## Crystals that contain tantalum: formation energy, Poisson's ratio, transverse speed of sound and bulk modulus

Calculated with PBEsol in GPAW, the formation energy, Poisson's ratio, transverse speed of sound and bulk modulus of 7 crystals that contain tantalum are collected in the table below.

```
crystal           formation energy (eV/atom)  Poisson's ratio  transverse speed of sound (km/s)  bulk modulus (GPa)
Hf3TaC4 (Pm-3m)                        -0.93            0.196                              3.99               278.3
Ta2VN3 (P-62m)                         -1.28            0.263                              3.99               333.2
TaPbNO2 (P4/mmm)                       -1.58            0.276                              3.22               213.6
TaSF2 (P4/mmm)                         -2.00            0.320                              2.98               117.7
TiTaSi2 (R-3m)                         -0.31            0.350                              2.58               144.6
TaNbW2 (Pmmm)                          -0.06            0.355                              2.26               256.9
TaVRu2 (P4/mmm)                        -0.26            0.361                              2.58               272.6
```

The transverse speed of sound and the formation energy tend to move in opposite directions: crystals with a higher transverse speed of sound mostly show a lower formation energy. With a transverse speed of sound of 3.99 km/s, Hf3TaC4 exceeds TaSF2 (2.98 km/s) in this respect, yet the formation energy of Hf3TaC4, -0.93 eV/atom, is higher than that of TaSF2, -2.00 eV/atom. The formation energy ranges from -2.00 eV/atom for TaSF2 to -0.06 eV/atom for TaNbW2.